Table of change in volume per atom and density of states near the Fermi level for point defects in crystals that contain chromium

For 8 point defects in crystals that contain chromium, the change in volume per atom and density of states near the Fermi level were calculated with PBEsol using GPAW. The results are given in the table.

```
crystal   crystal structure                      defect  change in volume (%)  DOS within 0.4 eV of the Fermi level (states/eV per atom)
CrCuSe2                 R3m                    14.3% Co                  -0.4                                                        0.4
CrWCN                  Pmm2                       25% V                   0.9                                                        0.4
CrB4                   Immm                     16.7% V                   1.0                                                        0.2
Cr3Si                 Pm-3n                      25% Zn                   0.8                                                        0.7
CrAlMo                 I4mm                    11.1% Si                  -0.9                                                        0.8
Nb2CrCo3           P6_3/mmc                      25% Zn                   0.4                                                        1.2
Cr2AlC             P6_3/mmc  In-doped, cell of 32 atoms                   1.6                                                        0.9
Cr3Ga                 Pm-3n                      25% Hg                   3.6                                                        0.8
```

Of the crystals in the table, Nb2CrCo3 with 25% Zn has the highest density of states near the Fermi level (1.2 states/eV per atom) and CrB4 with 16.7% V the lowest density of states near the Fermi level (0.2 states/eV per atom). Sorting the crystals by change in volume per atom does not produce any clear ordering in density of states near the Fermi level.